Calculations with rev-vdW-DF2 in VASP 6.6.1 provided the mean nearest-neighbour distance and formation energy of 19 crystals that contain tellurium, which are summarized in the table below. Note on the table: the mean atomic mass follows from the formula and is not an output of the calculations.

| crystal | structure | mean atomic mass (u) | mean nearest-neighbour distance (Å) | formation energy (eV/atom) |
|---|---|---|---|---|
| FeTe2C2N2 | C2/m | 51.9 | 1.5291 | 0.298 |
| Te3Se4O5 | Amm2 | 64.9 | 2.0917 | −0.285 |
| Ti4Te4SeS3 | P3m1 | 73.1 | 2.5559 | −1.063 |
| SiTe3S | Cm | 88.6 | 2.6015 | 0.036 |
| SnTeS | P-6m2 | 92.8 | 2.8817 | −0.089 |
| Mo2Te2SeS | P-6m2 | 93.0 | 2.5993 | −0.504 |
| Re4TeSe4S3 | Pm | 107.0 | 2.4613 | −0.247 |
| AlAgSb2Te5 | P3m1 | 112.9 | 2.9450 | −0.163 |
| W3MoTe2Se6 | Pmm2 | 114.7 | 2.5762 | −0.446 |
| GeSbTe3 | R-3 | 115.4 | 2.6900 | −0.082 |
| NbReTe3S | P3m1 | 115.7 | 2.6558 | −0.224 |
| Sn2SbAsTe5 | P3m1 | 119.1 | 3.0553 | −0.165 |
| Sb4Te5Se | R-3m | 120.4 | 3.0356 | −0.160 |
| SnTe | rock salt | 123.2 | 3.1848 | −0.313 |
| SnTe | zinc blende | 123.2 | 3.1007 | 0.031 |
| TaMo3Te8 | Imm2 | 124.1 | 2.7411 | −0.265 |
| ReMoTe4 | P-6m2 | 132.1 | 2.7189 | −0.014 |
| Pb2SbAsTe5 | P3m1 | 138.8 | 3.0864 | −0.190 |
| Re2Te3Se | P3m1 | 139.0 | 2.6472 | 0.160 |

At the upper end of the mean nearest-neighbour distance column stands SnTe (rock salt) with 3.1848 Å. At the lower end stands FeTe2C2N2 with 1.5291 Å. The mean nearest-neighbour distance and the mean atomic mass tend to rise together: a larger mean nearest-neighbour distance usually comes with a higher mean atomic mass. An exception is found in Sn2SbAsTe5 and Re2Te3Se. The mean nearest-neighbour distance is 3.0553 Å for Sn2SbAsTe5 and 2.6472 Å for Re2Te3Se, so Sn2SbAsTe5 has the larger mean nearest-neighbour distance, while its mean atomic mass, 119.1 u, is lower than that of Re2Te3Se, 139.0 u. SiTe3S and Re2Te3Se have nearly the same mean nearest-neighbour distance (2.6015 Å and 2.6472 Å), but their mean atomic mass differs clearly: 88.6 u against 139.0 u.